Band gaps for crystals of space group P3m1

Below are the band gaps of 10 crystals of space group P3m1. These were computed, not measured. We used HSEsol as run in VASP 6.6.1. The crystal structures had been relaxed with PBEsol before these calculations. No calculation was needed for the mean atomic mass. The formula fixed it.

| crystal | mean atomic mass (u) | band gap (eV) |
|---|---|---|
| Ga2InSb3 | 103 | 0.3 |
| Ga2InAs3 | 80 | 0.6 |
| MgHgTeSe | 108 | 0.6 |
| MgZnCd2O4 | 47 | 1.4 |
| Ga2InP3 | 58 | 1.8 |
| Al2InP3 | 44 | 1.9 |
| YScN2 | 40 | 2.2 |
| ScBi3O6 | 77 | 2.3 |
| Si3GeC4 | 26 | 2.8 |
| MgZnS2 | 38 | 3.6 |

The band gap ranged from 0.3 eV for Ga2InSb3 to 3.6 eV for MgZnS2. Mean atomic mass and band gap tended to move in opposite directions. A higher mean atomic mass usually came with a smaller band gap. The tendency failed for ScBi3O6 and MgZnCd2O4. ScBi3O6 had a higher mean atomic mass (77 u against 47 u). But its band gap of 2.3 eV was larger than the 1.4 eV of MgZnCd2O4. Down one group of the periodic table, the band gap went down step by step: Ga2InP3 1.8 eV, Ga2InAs3 0.6 eV, Ga2InSb3 0.3 eV.